The values in this table are calculated volume per atom, density and maximum zone-centre phonon frequency without LO shift for 11 crystals of space group I-4m2, obtained with PBE as implemented in VASP.

| crystal | volume per atom (Å³) | density (g/cm³) | max. phonon at Γ, no LO shift (cm⁻¹) |
|---|---|---|---|
| NbAlSi2O8 | 9.9 | 4.23 | 1012.9 |
| ScTaSi2O8 | 10.6 | 5.33 | 1005.4 |
| TiSnO4 | 13.1 | 4.88 | 733.4 |
| VAlO4 | 10.4 | 3.77 | 714.1 |
| TaAlO4 | 11.8 | 6.39 | 710.4 |
| GaTlF4 | 18.9 | 5.13 | 569.6 |
| TiSnS4 | 24.5 | 3.33 | 358.5 |
| Ga3BiP2 | 24.6 | 5.41 | 322.6 |
| TiSnSe4 | 28.8 | 4.64 | 302.8 |
| GaIn2As2P | 26.6 | 5.00 | 295.9 |
| Cd5TeSe2S2 | 29.4 | 5.14 | 252.8 |

A larger volume per atom is, as a rule, accompanied by a lower maximum zone-centre phonon frequency without LO shift. ScTaSi2O8 departs from this pattern relative to VAlO4. Its volume per atom is larger, 10.6 Å³ against 10.4 Å³, while its maximum zone-centre phonon frequency without LO shift is higher, 1005.4 cm⁻¹ against 714.1 cm⁻¹. The mean maximum zone-centre phonon frequency without LO shift is 835.2 cm⁻¹ for the 5 crystals that contain oxygen and 350.4 cm⁻¹ for the others.

The calculated densities are usually slightly low, since PBE usually gives volumes slightly larger than measured. Some of these crystals exist only on paper. Calculations like these do not show whether they can be made.